### Band gaps for a set of crystals that contain aluminium

For 9 crystals that contain aluminium, band gaps were calculated with PBEsol using Quantum ESPRESSO 7.5. The results are given below. The geometries were taken from a previous relaxation with PBE. Mean atomic masses are derived from the formulas, not from the calculations.

| crystal | structure | mean atomic mass (u) | band gap (eV) |
|---|---|---|---|
| Al2InN3 | P-3m1 | 35.13 | 2.26 |
| ScAlGaInO6 | Cm | 35.25 | 2.51 |
| Ga3AlN4 | P3m1 | 36.52 | 2.10 |
| LaAlO3 | R-3c | 42.78 | 3.97 |
| TaAlO4 | P-1 | 45.32 | 3.54 |
| AlAg | P4/mmm | 67.43 | 0.00 |
| Al2In4As3P3 | P3m1 | 69.24 | 0.31 |
| Al3Co2CuW2 | Pmmm | 78.75 | 0.00 |
| Al3Pt2 | R-3m | 94.22 | 0.00 |

Mean band gap: 3.34 eV for the 3 crystals that contain oxygen, 0.78 eV for the remaining ones. Mean atomic mass and band gap tend to move in opposite directions here. Crystals with a higher mean atomic mass mostly show a smaller band gap. The tendency does not hold for LaAlO3 compared with Al2InN3. With mean atomic mass values of 42.78 u and 35.13 u, their band gaps are 3.97 eV and 2.26 eV, so the band gap of LaAlO3 is larger.